We calculated the electron affinity, ionisation energy and band gap of 7 films that contain chlorine with LDA in GPAW and list the results below. Structural relaxation preceded these calculations and used PBE.

```
crystal,crystal structure,film,electron affinity (eV),ionisation energy (eV),band gap (eV)
BaCl2(111),fluorite,17.1 Å,2.319,7.3,5.0
BaClF(100),P4/nmm,11.1 Å,1.445,6.4,4.9
KNaCl2(11-20),R-3m,10.6 Å,2.077,6.2,4.1
RbLaCl4(11-20),R-3m,10.2 Å,3.204,7.0,3.8
Rb2TiCl6(111),Fm-3m,17.7 Å,4.782,6.9,2.1
CuCl(11-20),wurtzite,7.7 Å,4.047,5.4,1.4
Cd2AsCl(11-20),P3m1,9.0 Å,4.760,5.4,0.6
```

Ordered by band gap, the crystals fall roughly into the same order of ionisation energy. One departure from this trend concerns BaClF(100) and RbLaCl4(11-20). Although the band gap of BaClF(100) is larger (4.9 eV versus 3.8 eV), its ionisation energy is lower (6.4 eV versus 7.0 eV).